The table holds calculated elastic constant C12, elastic constant C44 and density of states near the Fermi level for 7 crystals that contain barium. The method was LDA, and the program was SIESTA.

```
crystal                    C12 (GPa)  C44 (GPa)  DOS within 0.2 eV of the Fermi level (states/eV per atom)
BaInP (P6_3/mmc)                  60      28.89                                                       0.43
BaNiAgP2 (I-4m2)                  58      53.38                                                       0.57
BaSrNb2O6 (P4/mmm)               100      77.34                                                       0.24
BaZrN2 (R-3m)                     83      88.64                                                       0.19
BaNbO3 (cubic perovskite)        110      89.07                                                       0.23
BaWO3 (cubic perovskite)         121      89.09                                                       0.32
BaMoO3 (cubic perovskite)        122      98.73                                                       0.36
```

- The elastic constant C44 and the elastic constant C12 mostly rise together. A crystal with a higher elastic constant C44 usually has a higher elastic constant C12.
- BaNiAgP2 has a higher elastic constant C44 than BaInP (53.38 GPa against 28.89 GPa). Yet its elastic constant C12 is lower: 58 GPa against 60 GPa.
- The elastic constant C44 of BaZrN2 is 88.64 GPa, close to the 89.07 GPa of BaNbO3. The elastic constant C12, however, is 83 GPa for BaZrN2 and 110 GPa for BaNbO3.
- Now group the crystals. Those that contain oxygen number 4. Their elastic constant C44 averages 88.56 GPa, against 56.97 GPa for the others.
- BaMoO3 has the highest elastic constant C44 in the table, 98.73 GPa. The lowest elastic constant C44 belongs to BaInP, with 28.89 GPa.